# Point defects in crystals that contain molybdenum compared by density of states near the Fermi level, maximum shift of a host atom, defect formation energy and outward shift of the neighbours

For 13 point defects in crystals that contain molybdenum, the density of states near the Fermi level, maximum shift of a host atom, defect formation energy and outward shift of the neighbours shown below come from calculations with PBEsol, run in VASP.

```
crystal     crystal structure                                                                   defect  DOS within 0.4 eV of the Fermi level (states/eV per atom)  max. shift of a host atom (Å)  defect formation energy (eV)  mean outward shift of neighbours (Å)
GaMo2C               P6_3/mmc                                             Mo vacancy, cell of 31 atoms                                                       0.53                           0.10                          1.40                                  −0.1
ZrMoN2                  P-6m2                                      Mo-on-Zr antisite, cell of 32 atoms                                                       0.45                           0.24                          3.00                                  −0.1
PtMo3                   Pm-3n                                             Mo vacancy, cell of 31 atoms                                                       0.99                           0.12                          2.41                                   0.0
Al3CuIrMo3               P3m1  Cu-on-Al antisite (next to 3 Al, 3 Cu, 1 Ir and 4 Mo), cell of 32 atoms                                                       0.59                           0.10                          0.83                                   0.0
TiNbMoSi6                  P2                                      Ti-on-Nb antisite, cell of 36 atoms                                                       0.33                           0.03                         −0.14                                   0.0
NbAl10Mo                 P312                               Al vacancy (site 3 of 5), cell of 35 atoms                                                       0.34                           0.14                          2.12                                   0.0
HfMo2             cubic Laves                                      Mo-on-Hf antisite, cell of 24 atoms                                                       0.64                           0.02                          1.90                                   0.0
HfCo4Mo                 F-43m                                      Co-on-Mo antisite, cell of 24 atoms                                                       1.56                           0.12                          0.14                                   0.0
AlMo3                   Pm-3n                                             Mo vacancy, cell of 31 atoms                                                       0.55                           0.08                          3.63                                   0.0
TiMoN2                   Pmm2                                      Mo-on-Ti antisite, cell of 32 atoms                                                       0.20                           0.02                          2.33                                   0.0
TaMo3                    R-3m                                      Ta-on-Mo antisite, cell of 32 atoms                                                       0.52                           0.04                         −0.32                                   0.0
TiNb2MoN4               P-3m1                                             Mo vacancy, cell of 31 atoms                                                       0.39                           0.14                          1.87                                   0.0
Fe3Mo                P6_3/mmc                                      Mo-on-Fe antisite, cell of 24 atoms                                                       1.21                           0.16                          0.98                                   0.1
```

Set side by side, the densities of states near the Fermi level and maximum shifts of a host atom in the table do not follow each other in any obvious way. In these figures, the defects carry no charge, and atoms are exchanged with the pure elements.